Results for crystals of space group Fm-3m that contain fluorine: density, band gap and lattice parameter a

For 10 crystals of space group Fm-3m that contain fluorine we compute the density, band gap and lattice parameter a with optB88-vdW in CP2K. The table gives the values. The column for the mean atomic mass follows from each formula and needs no calculation.

```
crystal,density (g/cm³),band gap (eV),mean atomic mass (u),a (Å)
Cs2TeBrF6,4.0,0.00,58.7,9.943
Rb2TeBrF6,3.5,0.00,49.2,9.805
K2TeBrF6,2.8,0.00,40.0,9.782
Cs2SeBrF6,4.0,0.00,53.9,9.604
Cs2SBrF6,3.9,0.00,49.2,9.410
LuYF6,3.9,6.35,47.2,8.651
K2NaInF6,3.5,5.35,33.0,8.595
K2NaScF6,2.9,7.11,26.0,8.440
K2NaRhF6,3.6,2.01,31.8,8.360
K2NaAlF6,3.0,7.31,24.2,8.112
```

In most cases a higher density comes with a higher mean atomic mass. A case that does not fit is the comparison of K2NaRhF6 (density 3.6 g/cm³, mean atomic mass 31.8 u) with K2TeBrF6 (density 2.8 g/cm³, mean atomic mass 40.0 u), where the higher density is accompanied by a lower mean atomic mass.

Density is mean atomic mass over volume per atom. The atoms of K2TeBrF6 are heavier than those of K2NaRhF6, but they also take up more room, 23.4 Å³ against 14.6 Å³. This larger volume makes K2TeBrF6 the less dense crystal. Along the series K2TeBrF6 2.8 g/cm³, Rb2TeBrF6 3.5 g/cm³, Cs2TeBrF6 4.0 g/cm³, where only one element moves down its group, the density rises at each step.

These calculations do not show whether all of these crystals can be made, and some of them exist only on paper.